For 10 arsenic-doped crystals, we calculated the distance to the site's neighbours, density of states near the Fermi level and change in volume per atom with HISS, using the unnamed code. The results are collected in the table below.

```
crystal    crystal structure                      defect  mean distance to neighbours (Å)  DOS within 0.4 eV of the Fermi level (states/eV per atom)  change in volume (%)
Ti                       hcp  As-doped, cell of 36 atoms                             2.84                                                      0.622                -0.940
BaMgAgGe2              I-4m2  As-doped, cell of 25 atoms                             2.77                                                      0.205                -0.053
Zr5Si3              P6_3/mcm  As-doped, cell of 32 atoms                             2.94                                                      0.370                -0.008
NbAl3                 I4/mmm  As-doped, cell of 36 atoms                             2.82                                                      0.157                 0.011
Nb5Si3              P6_3/mcm  As-doped, cell of 32 atoms                             2.81                                                      0.376                 0.240
Al5Mo                   R-3c  As-doped, cell of 48 atoms                             2.79                                                      0.221                 0.272
HfNi2Si2              I4/mmm  As-doped, cell of 45 atoms                             2.30                                                      0.290                 0.429
AlRu               CsCl type  As-doped, cell of 32 atoms                             2.75                                                      0.307                 0.948
YSi2                I4_1/amd  As-doped, cell of 30 atoms                             2.53                                                      0.335                 1.304
CdO                rock salt  As-doped, cell of 32 atoms                             2.55                                                      0.219                 4.597
```

The values of the change in volume per atom span a range between As-doped Ti, at -0.940 %, and As-doped CdO, at 4.597 %. Crystals with a larger change in volume per atom tend to have a smaller distance to the site's neighbours, although the trend is not strict. An example that departs from the trend is As-doped NbAl3. Its change in volume per atom of 0.011 % lies above the -0.053 % of As-doped BaMgAgGe2, yet its distance to the site's neighbours is larger: 2.82 Å against 2.77 Å. A further exception is found for As-doped CdO and As-doped HfNi2Si2: As-doped CdO has the larger change in volume per atom (4.597 % against 0.429 %), yet its distance to the site's neighbours of 2.55 Å is larger than the value of 2.30 Å for As-doped HfNi2Si2.